**Films with (010) faces: band gap, mean nearest-neighbour distance and electron affinity**

For 7 films with (010) faces we have calculated the band gap, mean nearest-neighbour distance and electron affinity with PBEsol, using GPAW, and the results are collected in the following table.

```
crystal         crystal structure                               film  band gap (eV)  mean nearest-neighbour distance (Å)  electron affinity (eV)
SiO2(010)                      Cc                              4.4 Å            5.4                               1.6388                     2.9
BaS2(010)                    C2/c                              4.7 Å            1.9                               2.4098                     3.3
ZnCdHgTe3(010)               Imm2                              9.0 Å            1.1                               2.6829                     3.9
Al2Ga3As5(010)                 Cm                              8.1 Å            1.0                               2.4454                     4.2
InTe(010)                    C2/m                              8.9 Å            0.5                               2.8277                     4.5
PdSeS(010)                 P2_1/c                              5.8 Å            0.5                               2.2643                     4.7
Si3GeBr(010)                    –  13 Å, H-capped, Br at the surface            0.4                               2.3220                     4.9
```

Of all the crystals in the table, SiO2(010) has the largest band gap, 5.4 eV, and Si3GeBr(010) the smallest, 0.4 eV. On the whole, the band gap is smaller where the electron affinity is larger. This is a tendency, not a strict law.